# The volumes per atom of crystals of the Cu3Au type that contain aluminium

Listed below are 10 crystals of the Cu3Au type that contain aluminium together with their volumes per atom, as calculated with PET-OMat-S using UPET. The column with the mean atomic mass is derived from the formula and not from any calculation.

```
crystal  volume per atom (Å³)  mean atomic mass (u)
ZnAl3                    16.3                  36.6
AlPd3                    14.9                  86.6
AlCo3                    11.4                  50.9
Zn3Al                    15.4                  55.8
Al3Au                    16.4                  69.5
HfAl3                    17.1                  64.9
AlFe3                    12.2                  48.6
TmAl3                    18.9                  62.5
Mn3Al                    12.1                  47.9
Sc3Al                    21.8                  40.5
```

Here the mean atomic mass varies without clear regard to the volume per atom. With 21.8 Å³, the volume per atom of Sc3Al is the largest in the table. That of AlCo3, 11.4 Å³, is the smallest.